## Band gaps in a set of crystals of three elements

Using VASP 6.6.1 at the HSE06 level, I obtained the band gaps for 13 crystals of three elements, as tabulated below. The structures used here had been relaxed beforehand with PBEsol, a different method. The mean atomic mass is taken from the formula of each crystal and does not come from the computations.

| crystal | structure | band gap (eV) | mean atomic mass (u) |
|---|---|---|---|
| LiScO2 | P4_12_12 | 5.9 | 21 |
| TiGeO4 | P6_3mc | 6.2 | 31 |
| ScGaN2 | R-3m | 2.7 | 36 |
| LiNbCl6 | R-3 | 3.1 | 39 |
| LaScO3 | R32 | 5.4 | 46 |
| Zr3HfO8 | C2/c | 5.8 | 48 |
| CuBSe2 | I-42d | 2.4 | 58 |
| Na6BiSb | P-6m2 | 0.6 | 59 |
| KNa3I4 | Pm-3m | 4.6 | 77 |
| Ga4InSb5 | I-4m2 | 0.7 | 100 |
| HgTe4S | Pmmn | 0.0 | 124 |
| Cd2PbTe3 | P3m1 | 1.6 | 136 |
| BaAuSb | P6_3/mmc | 0.0 | 152 |

Across the table, the mean atomic mass and the band gap broadly move in opposite directions. An exception: Zr3HfO8 has a higher mean atomic mass than ScGaN2 (48 u against 36 u), yet its band gap of 5.8 eV is larger than the 2.7 eV of ScGaN2. The 4 crystals that contain oxygen have a mean band gap of 5.8 eV, against 1.7 eV for the rest.